Films that contain oxygen: minimum direct gap, ionisation energy and electron affinity

Below are 12 films that contain oxygen. For each one the minimum direct gap, ionisation energy and electron affinity were calculated with PBE+D3(BJ), using VASP 6.6.1. The crystal structures were relaxed beforehand with PBE.

```json
[
  {"crystal": "SnO2(100)", "crystal structure": "rutile", "film": "7.2 Å", "minimum direct gap (eV)": 1.6, "ionisation energy (eV)": 8.0, "electron affinity (eV)": 6.410},
  {"crystal": "GeSnO4(001)", "crystal structure": "P2/c", "film": "5.1 Å", "minimum direct gap (eV)": 2.7, "ionisation energy (eV)": 8.5, "electron affinity (eV)": 5.862},
  {"crystal": "SiO2(0001)", "crystal structure": "P3_221", "film": "7.4 Å", "minimum direct gap (eV)": 3.5, "ionisation energy (eV)": 8.4, "electron affinity (eV)": 5.025},
  {"crystal": "GeO2(0001)", "crystal structure": "P3_121", "film": "9.6 Å", "minimum direct gap (eV)": 3.3, "ionisation energy (eV)": 8.2, "electron affinity (eV)": 4.978},
  {"crystal": "MgZn2O3(11-20)", "crystal structure": "P3m1", "film": "9.8 Å", "minimum direct gap (eV)": 1.6, "ionisation energy (eV)": 5.6, "electron affinity (eV)": 4.049},
  {"crystal": "Ga2O3(0001)", "crystal structure": "R-3c", "film": "4.5 Å", "minimum direct gap (eV)": 2.2, "ionisation energy (eV)": 6.2, "electron affinity (eV)": 3.956},
  {"crystal": "MgSiO3(100)", "crystal structure": "C2/m", "film": "12.6 Å", "minimum direct gap (eV)": 4.6, "ionisation energy (eV)": 7.7, "electron affinity (eV)": 3.250},
  {"crystal": "MgO(110)", "crystal structure": "rock salt", "film": "4.5 Å", "minimum direct gap (eV)": 1.2, "ionisation energy (eV)": 4.4, "electron affinity (eV)": 3.231},
  {"crystal": "LaAlO3(100)", "crystal structure": "I4/mcm", "film": "10.8 Å", "minimum direct gap (eV)": 3.8, "ionisation energy (eV)": 6.1, "electron affinity (eV)": 2.379},
  {"crystal": "Al2O3(0001)", "crystal structure": "R-3c", "film": "6.6 Å", "minimum direct gap (eV)": 4.9, "ionisation energy (eV)": 6.9, "electron affinity (eV)": 2.070},
  {"crystal": "Cs2O(11-20)", "crystal structure": "R-3m", "film": "12.8 Å", "minimum direct gap (eV)": 0.6, "ionisation energy (eV)": 2.1, "electron affinity (eV)": 1.494},
  {"crystal": "CaO(110)", "crystal structure": "rock salt", "film": "13.7 Å", "minimum direct gap (eV)": 2.2, "ionisation energy (eV)": 3.6, "electron affinity (eV)": 1.425}
]
```

Crystals with a larger electron affinity mostly have a higher ionisation energy as well. MgZn2O3(11-20) has a larger electron affinity than Al2O3(0001) (4.049 eV against 2.070 eV). Yet its ionisation energy is lower: 5.6 eV against 6.9 eV. The electron affinity ranges from 1.425 eV for CaO(110) to 6.410 eV for SnO2(100).